### Density, band gap and volume per atom in crystals that contain antimony, calculated values

For 9 crystals that contain antimony, the table gives the density, band gap and volume per atom as calculated with MS0 using VASP. Mean atomic masses come from the chemical formulas, not from the calculations.

```
crystal        structure  density (g/cm³)  band gap (eV)  volume per atom (Å³)  mean atomic mass (u)
Ba2AuSb          Heusler              7.0           0.78                35.114                 148.3
Ga2In2Sb3As          R3m              5.5           0.00                30.378                 101.2
Al2InSb2As          P3m1              4.6           0.23                29.101                  81.2
Al4GeSb2Te         I-42m              4.0           1.47                28.327                  69.0
Al2InSb2P           P3m1              4.4           0.26                28.102                  73.9
Al2Ga2GeSb2Te         C2              4.7           0.97                28.014                  79.6
Ga4GeSb2Te         I-42m              5.4           0.23                27.683                  90.3
Ca2AuSb          Heusler              6.3           0.27                26.375                  99.7
Al3SbAsP            Imm2              3.5           1.57                24.251                  51.4
```

The density ranges from 3.5 g/cm³ for Al3SbAsP to 7.0 g/cm³ for Ba2AuSb. A higher mean atomic mass mostly goes with a higher density. Compared with Ca2AuSb, Ga2In2Sb3As has the higher mean atomic mass (101.2 u against 99.7 u) and still the lower density (5.5 g/cm³ against 6.3 g/cm³). Because density is the mean atomic mass divided by the volume per atom, the larger volume per atom of Ga2In2Sb3As decides the comparison. It is 30.378 Å³, against 26.375 Å³ for Ca2AuSb, so Ga2In2Sb3As is the less dense of the two in spite of its heavier atoms. Averaged over the 5 crystals that contain aluminium, the density is 4.2 g/cm³, against 6.0 g/cm³ for the rest. The calculations do not establish that each of these crystals can be made, and some exist only on paper.